Calculated bulk modulus, shear modulus and volume per atom for crystals that contain lithium

Here are the bulk modulus, shear modulus and volume per atom for 13 crystals that contain lithium. All values were calculated with PBEsol, using VASP 6.6.1.

```
crystal	structure	bulk modulus (GPa)	shear modulus (GPa)	volume per atom (Å³)
LiGaAu	half-Heusler	64.76	4.7	18.071
Li2AgI3	Cmc2_1	19.22	5.0	32.296
Na2LiN3O6	Imm2	30.03	8.2	12.201
LiLa	CsCl type	22.27	10.5	27.667
LiLa	P4/mmm	24.97	11.7	27.754
LiCdPtSn	F-43m	99.98	30.1	17.225
LiZnF3	Pnma	81.47	33.8	10.278
LiMgPtSn	F-43m	97.55	45.6	16.503
Na2LiRh3O6	C2/m	128.65	65.2	10.310
LiHfAlPd	F-43m	129.08	76.0	15.310
LiRuP	P-62m	155.86	77.1	12.358
LiZnN	half-Heusler	126.18	93.0	9.562
Li2HfN2	P-3m1	144.23	126.5	9.747
```

The shear modulus ranges from 4.7 GPa for LiGaAu to 126.5 GPa for Li2HfN2. On the whole, the bulk modulus tends to be higher where the shear modulus is higher. LiLa (CsCl type) and LiGaAu go against this. The shear modulus of LiLa (CsCl type) is higher (10.5 GPa against 4.7 GPa), but its bulk modulus is lower than that of LiGaAu (22.27 GPa against 64.76 GPa). The 3 crystals that contain nitrogen have a mean shear modulus of 75.9 GPa, the others one of 36.0 GPa. Some of these crystals exist only on paper, and calculations like these don't show which of them can actually be made.